## Minimum optical phonon frequency, lattice parameter a and maximum zone-centre phonon frequency without LO shift of crystals of the CdI2 type that contain tellurium

The table lists the minimum optical phonon frequency, lattice parameter a and maximum zone-centre phonon frequency without LO shift of 8 crystals of the CdI2 type that contain tellurium, calculated with PBEsol in VASP 6.6.1.

```
crystal  min. optical phonon at Γ (cm⁻¹)  a (Å)  max. phonon at Γ, no LO shift (cm⁻¹)
RhTe2                             117.36   3.91                                 197.3
NbTe2                             111.11   3.63                                 259.6
VTe2                              107.94   3.56                                 292.4
PtTe2                             105.66   4.04                                 170.4
SnTe2                             104.93   4.28                                 146.8
HfTe2                             103.35   3.87                                 182.7
TiTe2                             100.38   3.70                                 277.4
ZrTe2                              99.90   3.87                                 221.3
```

On the whole, the maximum zone-centre phonon frequency without LO shift is lower where the lattice parameter a is larger. Against this tendency, RhTe2 has a larger lattice parameter a than HfTe2 (3.91 Å against 3.87 Å) and still a higher maximum zone-centre phonon frequency without LO shift (197.3 cm⁻¹ against 182.7 cm⁻¹). Of all the crystals listed, SnTe2 has the largest lattice parameter a (4.28 Å) and VTe2 the smallest (3.56 Å).